Computed density, volume per atom and Young's modulus for a set of crystals of two elements

Each of the 9 crystals of two elements in this table has its density, volume per atom and Young's modulus from an r2SCAN+SOC calculation run in the unnamed code.

| crystal | density (g/cm³) | volume per atom (Å³) | Young's modulus (GPa) |
|---|---|---|---|
| NbC (rock salt) | 7.742 | 11.252 | 514.1 |
| SnTe (rock salt) | 6.333 | 32.290 | 73.1 |
| TiPd3 (Cu3Au type) | 10.332 | 14.751 | 240.6 |
| Al2Mo (P6/mmm) | 5.546 | 14.961 | 200.9 |
| RuSi (CsCl type) | 8.675 | 12.360 | 323.7 |
| NbZn2 (cubic Laves) | 8.409 | 14.723 | 240.1 |
| NbN (rock salt) | 8.274 | 10.729 | 338.2 |
| NaBi (P4/mmm) | 6.712 | 28.693 | 32.1 |
| InSb (rock salt) | 6.948 | 28.272 | 57.2 |

In most rows, volume per atom and Young's modulus pull in opposite directions: a larger volume per atom usually comes with a lower Young's modulus. One pair that goes against it is NbC and NbN. Although NbC has the larger volume per atom, 11.252 Å³ compared with 10.729 Å³, its Young's modulus of 514.1 GPa is higher than the 338.2 GPa of NbN. The highest Young's modulus in the table belongs to NbC, at 514.1 GPa, and the lowest Young's modulus to NaBi, at 32.1 GPa.